Using GPAW 26.7.0 with HSE06@PBE, we calculated the ionisation energy, band gap and electron affinity of 10 films with (111) faces, and the results are collected in the table. Prior to these calculations, r2SCAN was used to relax the structures.

| crystal | crystal structure | film | ionisation energy (eV) | band gap (eV) | electron affinity (eV) |
|---|---|---|---|---|---|
| BaCl2(111) | fluorite | 8.4 Å | 8.079 | 6.6 | 1.5 |
| Cs2SnBr6(111) | Fm-3m | 12.5 Å | 7.085 | 2.7 | 4.4 |
| Cs2SeBr6(111) | Fm-3m | 6.2 Å | 6.791 | 3.0 | 3.8 |
| Rb2TeCl6(111) | Fm-3m | 12.2 Å | 6.630 | 3.4 | 3.2 |
| Si(111) | diamond | 15.7 Å, H-capped | 5.043 | 1.5 | 3.6 |
| K2Te(111) | antifluorite | 9.5 Å | 4.037 | 2.7 | 1.3 |
| K2S(111) | antifluorite | 17.0 Å | 3.946 | 3.0 | 1.0 |
| Mg2Si(111) | antifluorite | 3.7 Å | 3.875 | 1.3 | 2.6 |
| Rb2S(111) | antifluorite | 18.1 Å | 3.639 | 2.7 | 1.0 |
| Ca2Si(111) | antifluorite | 4.1 Å | 2.932 | 1.0 | 2.0 |

As a rule, though not always, the entries with a higher ionisation energy also show a larger band gap. For Cs2SnBr6(111) (ionisation energy 7.085 eV, band gap 2.7 eV) and K2S(111) (ionisation energy 3.946 eV, band gap 3.0 eV), the tendency fails: the higher ionisation energy belongs to Cs2SnBr6(111), yet its band gap is smaller. At 8.079 eV, the ionisation energy of BaCl2(111) is the highest listed. Ca2Si(111) sits at the other end with 2.932 eV.